**Density of states near the Fermi level and work function across films that contain nickel**

In this section we look at 6 films that contain nickel, whose density of states near the Fermi level and work function were calculated with PBE in SIESTA and are given in the table below. Before these calculations were made, the crystal structures had been relaxed with a different method, LDA.

```
crystal        crystal structure    film  DOS within 0.2 eV of the Fermi level (states/eV per atom)  work function (eV)
InNiCu(11-20)               P3m1   8.4 Å                                                       0.53                4.28
AlNi(10-11)               P6/mmm   7.6 Å                                                       0.64                4.11
MnNiP(010)                  Pnma   5.2 Å                                                       0.74                4.38
Ni3Sn4(001)                 C2/m   5.0 Å                                                       0.69                4.13
TiNiCu(110)                 I4mm  10.8 Å                                                       0.59                4.28
Ni2SiGe(010)              Pmc2_1   5.6 Å                                                       0.64                4.21
```

The density of states near the Fermi level does not appear to follow the work function in any clear way across this table.